# Results for point defects in crystals that contain oxygen: outward shift of the neighbours, maximum atomic spin moment, maximum gap near the Fermi level and maximum shift of a host atom

We have now completed r2SCAN calculations in VASP 6.6.1 for 6 point defects in crystals that contain oxygen, and the table below gives the resulting outward shift of the neighbours, maximum atomic spin moment, maximum gap near the Fermi level and maximum shift of a host atom for each of them.

```
crystal     crystal structure                                      defect  mean outward shift of neighbours (Å)  max. spin moment of an atom (μB)  max. gap near the Fermi level (eV)  max. shift of a host atom (Å)
AlGaIn2O6                  Cm  In vacancy (4-fold site), cell of 29 atoms                                -0.112                               0.7                               0.610                           0.38
Mg2TiSiO6                  R3                Ti vacancy, cell of 39 atoms                                 0.171                               0.6                               2.252                           0.32
Mg3Al2O6                  R3m  Mg vacancy (site 2 of 3), cell of 43 atoms                                 0.211                               0.5                               3.362                           0.25
ZnGa2O4                spinel                Zn vacancy, cell of 27 atoms                                 0.113                               0.4                               2.468                           0.12
HfTi3O8                  C222   O vacancy (site 2 of 3), cell of 35 atoms                                 0.035                               0.0                               2.648                           0.10
Zn2AlGa3O8               R-3m         Zn-on-Ga antisite, cell of 28 atoms                                 0.049                               0.1                               2.963                           0.06
```

Among these crystals, the Mg vacancy in Mg3Al2O6 has the largest maximum gap near the Fermi level, at 3.362 eV, while the In vacancy in AlGaIn2O6 has the smallest, at 0.610 eV. As the maximum gap near the Fermi level becomes larger, the maximum shift of a host atom generally becomes smaller, though a few crystals may depart from this pattern. The comparison between the Mg vacancy in Mg3Al2O6 and the O vacancy in HfTi3O8 runs the other way. Although the maximum gap near the Fermi level of the Mg vacancy in Mg3Al2O6 is larger, at 3.362 eV against 2.648 eV, its maximum shift of a host atom is larger, at 0.25 Å against 0.10 Å.